For this report, 15 crystals that contain calcium were studied. Their maximum atomic spin moment, volume per atom, formation energy and band gap on the k-point mesh, as calculated with PBE+U in VASP 6.6.1, are shown in the table. Zero stands for any gap under 0.1 eV. These results do not show whether each crystal can be produced in practice, and some of the structures exist only on paper.

| crystal | structure | max. spin moment of an atom (μB) | volume per atom (Å³) | formation energy (eV/atom) | gap on the k-point mesh (eV) |
|---|---|---|---|---|---|
| CaGd4ZnPd2 | I4/mcm | 7.1 | 26.24 | -0.476 | 0.00 |
| CaEuZn3Ge6 | Cmcm | 6.7 | 20.51 | -0.300 | 0.00 |
| Ca2Mn7F18 | P-1 | 4.7 | 14.19 | -3.188 | 3.71 |
| Rb4CaFe3F12 | R-3m | 3.8 | 17.17 | -3.015 | 3.45 |
| Ca5V3Fe2O14 | P1 | 3.8 | 12.81 | -2.738 | 1.85 |
| CaCrAgF6 | P-31c | 2.9 | 14.80 | -3.036 | 2.82 |
| CaTaCrO5 | C2/c | 2.9 | 13.73 | -2.976 | 1.47 |
| CaLuCrO4 | Cmcm | 2.8 | 12.07 | -3.119 | 2.90 |
| Ca2CoAs2O8 | C2/m | 2.7 | 14.63 | -2.285 | 2.59 |
| Ba3CaCo2O6 | Cm | 2.5 | 16.58 | -2.388 | 1.56 |
| Ca2TiCrO6 | I4/mmm | 2.0 | 11.37 | -3.043 | 0.32 |
| BaCa2V6O12 | P-6 | 1.9 | 11.64 | -2.758 | 1.66 |
| CaNiSi2O6 | C2/c | 1.8 | 11.29 | -2.961 | 4.53 |
| Ca3TiNiO6 | R-3c | 1.8 | 12.22 | -3.002 | 3.20 |
| CaVO3 | Pnma | 1.0 | 11.25 | -2.948 | 0.92 |

- There is a general tendency for the maximum atomic spin moment and the volume per atom to rise together, so a larger maximum atomic spin moment usually comes with a larger volume per atom.
- Ca5V3Fe2O14 and Ba3CaCo2O6 go against this tendency. Ca5V3Fe2O14 has the larger maximum atomic spin moment of the two (3.8 μB against 2.5 μB), but its volume per atom (12.81 Å³) is smaller than that of Ba3CaCo2O6 (16.58 Å³).
- The same kind of deviation appears for Ca2TiCrO6 and Ca3TiNiO6. The maximum atomic spin moment of Ca2TiCrO6 is larger (2.0 μB against 1.8 μB), while its volume per atom, 11.37 Å³, is smaller than the value of 12.22 Å³ for Ca3TiNiO6.
- The maximum atomic spin moment ranges from 1.0 μB for CaVO3 up to 7.1 μB for CaGd4ZnPd2.